Gathered in the table are 17 point defects in crystals that contain nitrogen, together with their distance to the site's neighbours and maximum gap near the Fermi level as calculated with VASP using PBEsol.

| crystal | crystal structure | defect | mean distance to neighbours (Å) | max. gap near the Fermi level (eV) |
|---|---|---|---|---|
| Y2ScGaN4 | R-3m | Ca-doped, cell of 32 atoms | 2.411 | 0.6 |
| Sc3AlN4 | I4/mmm | Pb-doped, cell of 32 atoms | 2.362 | 0.4 |
| Si2Ge3SnN8 | Imm2 | Bi-doped, cell of 28 atoms | 2.242 | 0.6 |
| InN | zinc blende | Pb-doped, cell of 32 atoms | 2.217 | 0.3 |
| ZnSiN2 | R-3m | Ga-doped, cell of 28 atoms | 2.197 | 1.8 |
| Si2GeSn3N8 | Pm | Bi-doped, cell of 28 atoms | 2.158 | 0.4 |
| SiGeSnN4 | Pm | Sb-doped, cell of 28 atoms | 2.084 | 1.1 |
| Al4GaN5 | R3m | Sn-doped, cell of 40 atoms | 2.068 | 2.7 |
| Al5InN6 | P3m1 | 16.7% C | 2.011 | 0.4 |
| Al2Ga3N5 | Cm | 6.67% O | 2.004 | 2.2 |
| GaAlN2 | Pmn2_1 | C-doped, cell of 32 atoms | 1.954 | 2.4 |
| AlN | wurtzite | 12.5% C, −0.5% biaxial strain in the (0001) plane | 1.944 | 3.2 |
| Ge3N4 | P6_3/m | 8.33% Al | 1.851 | 2.2 |
| Si3N4 | I-43d | 3.12% O | 1.824 | 3.8 |
| Si5GeN8 | Pm | 6.25% C | 1.821 | 2.9 |
| Ga5InN6 | R3 | Si-doped, cell of 24 atoms | 1.778 | 1.3 |
| BN | zinc blende | O-doped, cell of 54 atoms | 1.653 | 4.2 |

On the whole, the maximum gap near the Fermi level and the distance to the site's neighbours move in opposite directions: where the maximum gap near the Fermi level is larger, the distance to the site's neighbours is usually smaller. A counterexample is provided by Sn-doped Al4GaN5, whose maximum gap near the Fermi level is larger than that of Si-doped Ga5InN6 (2.7 eV against 1.3 eV) while its distance to the site's neighbours is larger (2.068 Å against 1.778 Å).